Calculated effective electron mass and minimum direct gap of crystals that contain hafnium

For 14 crystals that contain hafnium, the table gives the effective electron mass and minimum direct gap obtained from PBEsol+U calculations in SIESTA. Relaxation of the crystal structures had been done beforehand with PBE. Unlike the other columns, the mean atomic mass comes from the formula rather than from the calculations.

\begin{tabular}{lrrr}
\hline
crystal & electron mass (mₑ) & mean atomic mass (u) & minimum direct gap (eV) \\
\hline
HfSn3O8 (P2/m) & 0.2 & 55.22 & 1.06 \\
HfGe3O8 (P2/m) & 0.2 & 43.70 & 1.02 \\
HfTi2Pb3O9 (P4mm) & 0.3 & 69.32 & 2.74 \\
HfPbO3 (I4/m) & 0.4 & 86.74 & 2.33 \\
ZrHf2SnO8 (Pmm2) & 0.4 & 57.91 & 2.26 \\
Ba2SrHf3O9 (P4/mmm) & 0.5 & 69.45 & 3.74 \\
ZrHfGe2O8 (P2) & 0.6 & 45.25 & 3.19 \\
ZrHfTi2O8 (P2) & 0.7 & 41.12 & 3.10 \\
ZrHfGe2O8 (I-4) & 0.8 & 45.25 & 3.89 \\
KHf2BiO6 (C2/m) & 1.3 & 70.11 & 3.15 \\
ZrHfSi2O8 (P2) & 1.6 & 37.82 & 3.85 \\
ZrHfTiO6 (P3m1) & 1.8 & 45.95 & 2.41 \\
ZrHfTi2O8 (I-4) & 3.6 & 41.12 & 3.51 \\
ZrHfSi2O8 (I-4) & 6.2 & 37.82 & 4.33 \\
\hline
\end{tabular}

Crystals with a larger minimum direct gap mostly have a larger effective electron mass as well. An exception is Ba2SrHf3O9 against ZrHfTiO6: Ba2SrHf3O9 has the larger minimum direct gap of the two (3.74 eV against 2.41 eV), yet its effective electron mass of 0.5 mₑ is smaller than that of ZrHfTiO6 (1.8 mₑ).

Among these crystals, ZrHfSi2O8 (I-4) has the largest minimum direct gap, at 4.33 eV, while HfGe3O8 has the smallest, at 1.02 eV. Of the entries, 8 contain zirconium, and their mean minimum direct gap is 3.32 eV, compared with 2.34 eV for the remaining crystals.